The table below lists the band gap and mean nearest-neighbour distance of 11 crystals that contain oxygen, as calculated with PBE in SIESTA 5.4.2. The mean atomic mass is obtained from the formula, not from the computational results.

\begin{tabular}{lrrrr}
\hline
crystal & structure & band gap (eV) & mean nearest-neighbour distance (Å) & mean atomic mass (u) \\
\hline
MgZnO2 & Pmm2 & 1.631 & 1.999 & 30.4 \\
CuScO2 & P-6m2 & 0.000 & 2.121 & 35.1 \\
LiTaO3 & Cmcm & 3.622 & 1.918 & 47.2 \\
Sr2HfSnO6 & Pmna & 2.204 & 2.186 & 56.8 \\
Sr2CaTi3O9 & Cmmm & 1.800 & 2.119 & 33.5 \\
Al2O3 & C2/m & 4.378 & 1.806 & 20.4 \\
Ca2AgBiO4 & Pmc2\_1 & 0.000 & 2.330 & 57.6 \\
InAgO & C2/m & 0.000 & 2.193 & 79.6 \\
Cd4SiSnO8 & I-4 & 0.848 & 1.957 & 51.7 \\
Nb4S5O5 & P-1 & 0.000 & 2.068 & 43.7 \\
Sb2O3 & P-3m1 & 0.363 & 2.334 & 58.3 \\
\hline
\end{tabular}

The mean nearest-neighbour distance ranges from 1.806 Å for Al2O3 to 2.334 Å for Sb2O3. As a rule, those crystals whose mean nearest-neighbour distance is larger also have a mean atomic mass that is higher. Not every pair follows the trend. CuScO2, whose mean nearest-neighbour distance is larger than that of Cd4SiSnO8 (2.121 Å versus 1.957 Å), has a mean atomic mass of 35.1 u, which is lower than the 51.7 u found for Cd4SiSnO8.